### Crystals that contain carbon: effective hole mass and volume per atom

Here are 12 crystals that contain carbon with their effective hole mass and volume per atom. The values come from PBE+D3(BJ) calculations run in GPAW 26.7.0.

```
crystal            hole mass (mₑ)  volume per atom (Å³)
SrGeCO (P3m1)                1.98                16.241
Li2Be2CS (P4mm)              0.78                 9.864
Li2Be2SeC (P4mm)             0.71                10.703
TaBiC2 (R3m)                 0.69                18.453
Ge2CO2 (I-4m2)               0.64                12.259
SiC (P6_3mc)                 0.63                10.327
MgAl2C2 (P-3m1)              0.61                11.258
SiC (zinc blende)            0.50                10.349
Si4PbC5 (I-4)                0.49                11.536
Si4SnC5 (I-4)                0.48                11.269
Si4GeC5 (I-4)                0.47                10.669
NbBiC2 (P6_3mc)              0.35                18.338
```

Volume per atom and effective hole mass show no clear connection in this set of crystals. Splitting the table: 3 crystals contain germanium, and their mean effective hole mass is 1.03 mₑ, against 0.58 mₑ for the remaining ones.